# Band gap and mean nearest-neighbour distance for a set of films that contain cadmium

For 18 films that contain cadmium, the band gap and mean nearest-neighbour distance were calculated with PBEsol using Quantum ESPRESSO 7.5. The values are given below.

\begin{tabular}{lrrrr}
\hline
crystal & crystal structure & film & band gap (eV) & mean nearest-neighbour distance (Å) \\
\hline
Cd3Hg2O5(110) & – & 8 Å, Hg at the surface & 0.00 & 2.3067 \\
Zn2Cd3O5(001) & – & 12 Å, Zn at the surface & 0.00 & 2.1815 \\
CdO(001) & rock salt & 4.7 Å & 0.00 & 2.3364 \\
Cd4HgO5(001) & I4/m & 9.4 Å & 0.00 & 2.3024 \\
Mg2CdAu(110) & Heusler & 7.1 Å & 0.00 & 2.8439 \\
ScCd(110) & CsCl type & 12.3 Å & 0.00 & 3.0010 \\
LiCd(10-10) & R-3m & 3.5 Å & 0.00 & 2.8358 \\
Cd2TeSe(100) & P4/nmm & 4.2 Å & 0.51 & 2.6722 \\
Cd2Hg3Te3Se2(100) & Imm2 & 9.0 Å & 0.71 & 2.6758 \\
Cd2HgTe2Se(11-20) & P3m1 & 9.0 Å & 1.02 & 2.6869 \\
ZnCdHgTe3(100) & Imm2 & 9.0 Å & 1.08 & 2.6913 \\
CdSiAs2(11-20) & R3m & 4.1 Å & 1.08 & 2.3646 \\
MgZnCdO3(100) & Imm2 & 5.0 Å & 1.15 & 1.9527 \\
ZnCd2SeS2(010) & Imm2 & 18.2 Å & 1.25 & 2.3996 \\
ZnCd4Se2S3(100) & Imm2 & 8.2 Å & 1.63 & 2.4302 \\
MgCd3Se2S2(010) & Cm & 6.3 Å & 1.88 & 2.4814 \\
CdPbF4(001) & – & 8 Å, Cd at the surface & 3.63 & 2.2718 \\
CaCdF4(100) & C2/m & 6.2 Å & 4.40 & 2.3164 \\
\hline
\end{tabular}

In this set of crystals, mean nearest-neighbour distance and band gap do not appear to be related in any clear way. Similar mean nearest-neighbour distance does not mean similar band gap here: Cd3Hg2O5(110) and CaCdF4(100) are at 2.3067 Å and 2.3164 Å in mean nearest-neighbour distance, but at 0.00 eV and 4.40 eV in band gap. The largest mean nearest-neighbour distance in the table is found for ScCd(110) (3.0010 Å), and the smallest mean nearest-neighbour distance for MgZnCdO3(100) (1.9527 Å).